Below are 11 crystals that contain platinum. For each, the table gives volume per atom and density, calculated with LDA in VASP 6.6.1.

```
crystal           structure  volume per atom (Å³)  density (g/cm³)
PtSn4                  Ccce                 22.97              9.7
ScPtSb         half-Heusler                 20.57              9.7
PdPt3Ge4                 Pm                 15.91             12.8
Au3Pt4                  R3m                 15.58             20.9
NiPt2Si6              P-3m1                 14.88              7.7
PdPt                 P4/mmm                 14.48             17.3
Pt2MoSi3             Pmc2_1                 14.39             11.0
CoPtRu2Si8             P2/m                 14.32              6.6
Li6Zn2Pt6GeSn          Fmm2                 13.94             11.4
Co3Ni3Pt2              P4mm                 11.36             13.6
Mn9Fe2Pt             P4/mmm                 10.42             10.6
```

Volume per atom and density do not follow each other in any clear way in this set. To find the density, divide the mean atomic mass by the volume per atom. Taking mass in u and volume in Å³, a factor of 1.6605 converts the result to g/cm³.